The table below gives the volume per atom, band gap and density of 15 crystals of space group P-43m, calculated with PBEsol in VASP 6.6.1. Do not confuse the mean atomic mass with the calculated values. It is taken from the formula.

| crystal | volume per atom (Å³) | band gap (eV) | mean atomic mass (u) | density (g/cm³) |
|---|---|---|---|---|
| In4Bi3Sb | 37.104 | 0.00 | 151.0 | 6.758 |
| In4BiSb3 | 35.456 | 0.00 | 129.2 | 6.051 |
| LiAg3I4 | 33.080 | 1.81 | 104.8 | 5.259 |
| Rb4WS4 | 32.044 | 0.00 | 72.7 | 3.765 |
| Si3Sb4 | 27.307 | 0.00 | 81.6 | 4.963 |
| GaIn3As4 | 26.815 | 0.00 | 89.2 | 5.526 |
| Ge3Sn4C | 24.946 | 0.00 | 88.1 | 5.864 |
| MgCd3S4 | 24.199 | 1.55 | 61.2 | 4.201 |
| LiAuSb | 21.695 | 0.00 | 108.6 | 8.309 |
| Zr4PdPt3Ge4 | 19.134 | 0.99 | 112.3 | 9.742 |
| MnInNiAu | 15.438 | 0.00 | 106.4 | 11.440 |
| InB3P4 | 14.610 | 0.00 | 33.9 | 3.852 |
| MnCoS | 13.261 | 0.00 | 48.6 | 6.091 |
| VZn4N4 | 11.498 | 0.00 | 40.9 | 5.913 |
| Cu4HN | 10.605 | 0.00 | 44.9 | 7.025 |

In most cases, going to a crystal with a larger volume per atom also brings a higher mean atomic mass. The tendency does not hold everywhere. Take Rb4WS4 and Zr4PdPt3Ge4: Rb4WS4 has the larger volume per atom, 32.044 Å³ against 19.134 Å³, but its mean atomic mass of 72.7 u is lower than the 112.3 u of Zr4PdPt3Ge4. The volume per atom runs from 10.605 Å³ for Cu4HN up to 37.104 Å³ for In4Bi3Sb.

A known tendency of PBEsol is that its band gaps are usually smaller than measured ones.